**Calculated mean nearest-neighbour distance, minimum direct gap and density of crystals that contain sulfur**

The table lists mean nearest-neighbour distance, minimum direct gap and density for 7 crystals that contain sulfur, calculated with PBEsol in VASP 6.6.1. The mean atomic mass is not a calculated result. It follows from the chemical formula. Calculations of this type leave open whether these crystals can all be made. Some of them have so far existed only on paper.

| crystal | structure | mean atomic mass (u) | mean nearest-neighbour distance (Å) | minimum direct gap (eV) | density (g/cm³) |
|---|---|---|---|---|---|
| Cd6Se5S | P3m1 | 91.8 | 2.607 | 0.5 | 5.51 |
| MgCd5Se4S2 | P3m1 | 80.5 | 2.573 | 0.8 | 5.00 |
| Ca2SeS | P-6m2 | 47.8 | 2.810 | 2.7 | 2.71 |
| Mg6TeSe2S3 | Cm | 44.0 | 2.495 | 2.0 | 2.89 |
| Al2CS | I-42d | 24.5 | 2.060 | 1.6 | 2.68 |
| LiBS2 | R3m | 20.5 | 1.959 | 1.2 | 2.29 |
| Na2Li2SO | R3m | 18.0 | 2.274 | 2.3 | 1.95 |

Crystals with a larger mean nearest-neighbour distance tend to have a higher mean atomic mass as well. Ca2SeS and Cd6Se5S do not follow this tendency. Ca2SeS has the larger mean nearest-neighbour distance (2.810 Å against 2.607 Å), but its mean atomic mass is lower (47.8 u against 91.8 u).